## Density and volume per atom of crystals that contain indium

For 11 crystals that contain indium we calculated the density and volume per atom with SevenNet-l3i5, using SevenNet. The results are collected in the table below. The mean atomic mass is not a calculated quantity but follows directly from the chemical formula.

| crystal | structure | mean atomic mass (u) | density (g/cm³) | volume per atom (Å³) |
|---|---|---|---|---|
| In3Sb2As | Imm2 | 110 | 5.37 | 34.179 |
| Zr2InCo2 | P4/mbm | 83 | 7.95 | 17.334 |
| GaIn3N4 | Cm | 59 | 6.55 | 14.909 |
| Al2GaInAs2P2 | R3m | 56 | 3.97 | 23.541 |
| AlGaIn4N6 | Cm | 53 | 6.19 | 14.306 |
| YGaInN3 | I4mm | 53 | 6.75 | 12.928 |
| AlInP2 | P-4m2 | 51 | 3.59 | 23.586 |
| Sc2Ga2InN5 | R-3m | 41 | 6.14 | 11.198 |
| Sc3InN4 | Pmmn | 38 | 4.55 | 13.960 |
| Al2GaInN4 | Cm | 37 | 5.04 | 12.142 |
| Al3InN4 | Cmmm | 31 | 5.40 | 9.678 |

Of the crystals considered, In3Sb2As has the largest volume per atom, at 34.179 Å³, whereas Al3InN4, at 9.678 Å³, has the smallest. Crystals with a higher mean atomic mass generally have a larger volume per atom as well. The comparison of GaIn3N4 with AlInP2 runs counter to this trend. Although GaIn3N4 has the higher mean atomic mass of the two (59 u against 51 u), its volume per atom is smaller (14.909 Å³ against 23.586 Å³). The 7 crystals that contain nitrogen have a mean volume per atom of 12.732 Å³, compared with 24.660 Å³ for the remainder.